For 8 point defects in crystals that contain cobalt we have calculated the maximum atomic spin moment and density of states near the Fermi level with PBE, using Quantum ESPRESSO, and the results are collected in the following table. The geometry of each crystal comes from an earlier relaxation with PBEsol, which is a different method from the one used here.

| crystal | crystal structure | defect | max. spin moment of an atom (μB) | DOS within 0.4 eV of the Fermi level (states/eV per atom) |
|---|---|---|---|---|
| Co | hcp | 6.25% Pt | 1.7 | 0.890 |
| Co5PdPt4 | P4/mmm | 25% Au | 1.9 | 1.177 |
| Al2CoCu3 | R-3m | 16.7% Pt | 0.9 | 0.723 |
| Fe2CoNiB4 | Pm | 25% Ga | 0.0 | 0.473 |
| TiTa2Co9 | P3m1 | 11.1% Ru | 1.4 | 1.273 |
| AlCo | CsCl type | 25% Ni | 0.3 | 0.516 |
| Co2Cu | P-3m1 | 12.5% Fe | 2.3 | 0.838 |
| Ti2Al3Co | P4mm | 16.7% Zn | 0.3 | 0.727 |

- The highest density of states near the Fermi level in the table belongs to TiTa2Co9 with 11.1% Ru (1.273 states/eV per atom), the lowest to Fe2CoNiB4 with 25% Ga (0.473 states/eV per atom).
- The maximum atomic spin moment tends to follow the density of states near the Fermi level. Crystals whose density of states near the Fermi level is higher mostly show a larger maximum atomic spin moment, though not in every case.
- Exceptions exist, and TiTa2Co9 with 11.1% Ru and Co2Cu with 12.5% Fe provide one. Although TiTa2Co9 with 11.1% Ru has the higher density of states near the Fermi level of the two, 1.273 states/eV per atom against 0.838 states/eV per atom, its maximum atomic spin moment of 1.4 μB is smaller than that of Co2Cu with 12.5% Fe, 2.3 μB.